### Calculated volume per atom and density for crystals that contain boron

The unnamed code was used to calculate volume per atom and density at the PBE level for 10 crystals that contain boron, and the table reports the values obtained.

```
crystal          volume per atom (Å³)  density (g/cm³)
W3B (Pm-3n)                      13.9             16.8
Ta3BN3 (Pm-3m)                   11.8             12.0
CrB3 (I4/mmm)                     7.1              4.9
Si2SnB3 (P3m1)                   14.7              3.9
Al5BAs6 (P-4m2)                  21.8              3.8
MnB6 (Cmmm)                       7.7              3.7
B2C (I4/mmm)                      6.5              2.9
BSi2N (P4/mmm)                   12.1              2.8
BN (Fddd)                         7.6              2.7
Si4B (I4_1/a)                    17.0              2.4
```

The largest value of volume per atom is found for Al5BAs6, the smallest for B2C. The two values are 21.8 Å³ and 6.5 Å³. From these data, no systematic connection between density and volume per atom can be stated. To obtain the density in g/cm³, the mean atomic mass in u is divided by the volume per atom in Å³, and the result is multiplied by 1.6605.